The table below gives the distance to the site's neighbours, change in volume per atom and maximum gap near the Fermi level for 14 point defects in crystals that contain aluminium. All numbers come from PBEsol calculations run in the unnamed plane-wave code.

<table>
<tr><th>crystal</th><th>crystal structure</th><th>defect</th><th>mean distance to neighbours (Å)</th><th>change in volume (%)</th><th>max. gap near the Fermi level (eV)</th></tr>
<tr><td>ScAlBi2O6</td><td>R3</td><td>Ge-doped, cell of 30 atoms</td><td>2.19</td><td>−1.161</td><td>1.453</td></tr>
<tr><td>AlAgTe2</td><td>I-42d</td><td>Sn-doped, cell of 32 atoms</td><td>2.66</td><td>−0.888</td><td>0.459</td></tr>
<tr><td>Al6Ge5</td><td>R-3c</td><td>P-doped, cell of 66 atoms</td><td>2.57</td><td>−0.405</td><td>0.293</td></tr>
<tr><td>AlPO4</td><td>I-4</td><td>12.5% Si, −1.5% biaxial strain in the (001) plane</td><td>1.64</td><td>−0.377</td><td>5.569</td></tr>
<tr><td>Al6Sb3As2P</td><td>P31m</td><td>5.56% Se</td><td>2.57</td><td>−0.252</td><td>0.322</td></tr>
<tr><td>BaAl2Se2S2</td><td>Cccm</td><td>6.25% As</td><td>2.46</td><td>−0.017</td><td>2.567</td></tr>
<tr><td>AlGa2P3</td><td>P3m1</td><td>Cd-doped, cell of 36 atoms</td><td>2.49</td><td>1.013</td><td>1.131</td></tr>
<tr><td>AlAgS2</td><td>P3m1</td><td>2.78% Te</td><td>2.61</td><td>1.372</td><td>1.444</td></tr>
<tr><td>ScAl2InO6</td><td>R3</td><td>Zn-doped, cell of 40 atoms</td><td>2.06</td><td>1.865</td><td>3.253</td></tr>
<tr><td>AlIn3P4</td><td>P-42m</td><td>12.5% Se, −2.4% biaxial strain in the (001) plane</td><td>2.65</td><td>2.069</td><td>0.833</td></tr>
<tr><td>MgAl2O4</td><td>Cmcm</td><td>2.5% S</td><td>2.20</td><td>2.685</td><td>4.410</td></tr>
<tr><td>Al2Ga2GeO8</td><td>C2/m</td><td>Cl-doped, cell of 26 atoms</td><td>2.48</td><td>4.359</td><td>2.447</td></tr>
<tr><td>AlAgO2</td><td>R-3m</td><td>Sn-doped, cell of 28 atoms</td><td>2.06</td><td>5.356</td><td>1.035</td></tr>
<tr><td>LiAlO2</td><td>P4_12_12</td><td>25% Mg</td><td>2.04</td><td>5.954</td><td>3.845</td></tr>
</table>

AlPO4 with 12.5% Si has a maximum gap near the Fermi level of 5.569 eV. This is the largest maximum gap near the Fermi level in the table. P-doped Al6Ge5 has the smallest maximum gap near the Fermi level, at 0.293 eV. The columns for maximum gap near the Fermi level and distance to the site's neighbours show a trend. The distance to the site's neighbours mostly decreases as the maximum gap near the Fermi level increases. One exception can be seen when Cl-doped Al2Ga2GeO8 is compared with Sn-doped AlAgO2. Cl-doped Al2Ga2GeO8 has the larger maximum gap near the Fermi level, 2.447 eV against 1.035 eV. But its distance to the site's neighbours is larger, 2.48 Å against 2.06 Å. I split the table into two groups. The 7 crystals that contain oxygen have a mean maximum gap near the Fermi level of 3.145 eV. For the rest, the mean is 1.007 eV.